**Calculated surface energy, work function and density of states near the Fermi level: films that contain germanium**

What the table holds is the surface energy, work function and density of states near the Fermi level of 12 films that contain germanium, and every value comes from a PBEsol calculation run in VASP 6.6.1.

```
crystal	crystal structure	film	surface energy (J/m²)	work function (eV)	DOS within 0.2 eV of the Fermi level (states/eV per atom)
RhGe(100)	Pnma	11.3 Å	2.275	4.7	0.60
Mn2Co2SiGe(11-20)	P-6m2	6.0 Å	2.188	4.8	0.94
NbWSi3Ge(010)	Amm2	4.6 Å	2.175	4.4	0.72
MoSiGe(110)	I4mm	6.9 Å	2.159	4.3	0.71
Ta2NbGe6(001)	C222	20.3 Å	2.017	4.4	0.57
Zr2SiGe(100)	Pmn2_1	7.6 Å	1.877	3.6	0.50
ScAgGe(10-10)	P-62m	15.7 Å	1.620	4.3	0.41
TiVSi2Ge2(100)	C2	4.2 Å	1.615	4.4	0.59
NiPtGe2(100)	Pmn2_1	7.2 Å	1.506	4.8	0.47
ZrGeSb(101)	P4/nmm	13.8 Å	1.345	4.6	0.36
Si2GeC(10-10)	P6_3mc	5.9 Å	0.885	4.6	0.43
In2Ge(110)	antifluorite	11.9 Å	0.486	4.1	0.57
```

- On the whole, density of states near the Fermi level and surface energy go up together, in the sense that crystals whose density of states near the Fermi level is higher mostly have a higher surface energy.
- One exception is In2Ge(110) against ScAgGe(10-10): In2Ge(110) has the higher density of states near the Fermi level (0.57 states/eV per atom against 0.41 states/eV per atom), yet its surface energy is lower, 0.486 J/m² against 1.620 J/m².
- On average, the 6 crystals that contain silicon come to a density of states near the Fermi level of 0.65 states/eV per atom, while the remaining crystals average 0.50 states/eV per atom.
- Nothing in the table has a density of states near the Fermi level above that of Mn2Co2SiGe(11-20), 0.94 states/eV per atom, or below that of ZrGeSb(101), 0.36 states/eV per atom.